### Table of calculated change in volume per atom and distance to the site's neighbours for point defects in crystals that contain gallium

For 16 point defects in crystals that contain gallium, the change in volume per atom and distance to the site's neighbours were calculated with SevenNet-0. The calculations were performed with SevenNet, and the results are collected in the table.

```
crystal     crystal structure                                             defect  change in volume (%)  mean distance to neighbours (Å)
Sc2GaN3                  Immm                                           16.7% Si                15.925                           2.6747
Al3GaO6                    R3                                           8.33% Zr                 3.675                           2.1052
AlGa2N3                    Cm                                            16.7% C                 2.240                           1.9880
GaP                     I-4m2  12.5% Sn, +2.4% biaxial strain in the (001) plane                 2.121                           2.5343
GaInO3               P6_3/mmc                                            5.56% F                 1.836                           2.3108
AgGaS2                  I-42d                         Cd-doped, cell of 32 atoms                 1.567                           2.5363
GaFeCo2               Heusler                         Ir-doped, cell of 32 atoms                 1.535                           2.5549
GaAl3N4                  P3m1                          C-doped, cell of 32 atoms                 1.110                           1.9367
LiGa2Ru               Heusler                         Ag-doped, cell of 32 atoms                 1.008                           2.7012
Ga3InCd2O8               R-3m                          N-doped, cell of 28 atoms                 0.653                           2.0706
AlGa2InP4                  Cm                                             25% Ge                 0.434                           2.4459
Al2GaInSb4              P-4m2                         Ge-doped, cell of 32 atoms                 0.380                           2.7618
Ga2Te5                   I4/m                                           6.25% Zn                -0.069                           2.7095
GaAl3As4                  R3m                                           8.33% Si                -0.287                           2.4459
LiGaAu           half-Heusler                                           6.25% Cu                -0.586                           2.6592
Al2GaP3                  P3m1                         Si-doped, cell of 24 atoms                -1.086                           2.3264
```

Within this set, the changes in volume per atom and distances to the site's neighbours show no evident correlation. The distance to the site's neighbours is largest for Ge-doped Al2GaInSb4 (2.7618 Å) and smallest for C-doped GaAl3N4 (1.9367 Å). Among the crystals in the table, 3 contain oxygen. Their mean distance to the site's neighbours is 2.1622 Å, while that of the others is 2.4827 Å.